For 16 crystals of two elements the calculated minimum direct gaps are given below. The calculations used LDA (VWN) and were run in FLEUR. All structures had first been relaxed using r2SCAN+D3(BJ). The mean atomic mass needs no calculation, since it follows from the formula of each crystal.

| crystal | minimum direct gap (eV) | mean atomic mass (u) |
|---|---|---|
| RuS2 (Pnnm) | 1.53 | 55.06 |
| WSe2 (P6_3mc) | 1.52 | 113.93 |
| MgSe2 (Pa-3) | 1.76 | 60.75 |
| WSe2 (P6_3/mmc) | 1.48 | 113.93 |
| HgI2 (P4_2/nmc) | 0.95 | 151.46 |
| CdI2 (P4_2/nmc) | 1.85 | 122.07 |
| HfS2 (Pa-3) | 0.53 | 80.87 |
| HgBr (I4/mmm) | 2.44 | 140.25 |
| BiBr3 (P6_322) | 2.11 | 112.17 |
| CdCl2 (R-3m) | 3.38 | 61.10 |
| CuI (wurtzite) | 1.09 | 95.22 |
| InSe (P-6m2) | 0.18 | 96.90 |
| Tl2O (R-3m) | 0.55 | 141.59 |
| CdBr2 (R-3m) | 2.66 | 90.74 |
| ZnI2 (P4_2/nmc) | 2.12 | 106.39 |
| RuS2 (Pa-3) | 0.88 | 55.06 |

The minimum direct gap is largest for CdCl2, with 3.38 eV, and smallest for InSe, with 0.18 eV. In this table I see no clear relation between minimum direct gap and mean atomic mass. Down the group the minimum direct gap decreases step by step: ZnI2 2.12 eV, CdI2 1.85 eV, HgI2 0.95 eV. Averaged over the 3 crystals that contain cadmium, the minimum direct gap is 2.63 eV. For the rest it is 1.32 eV.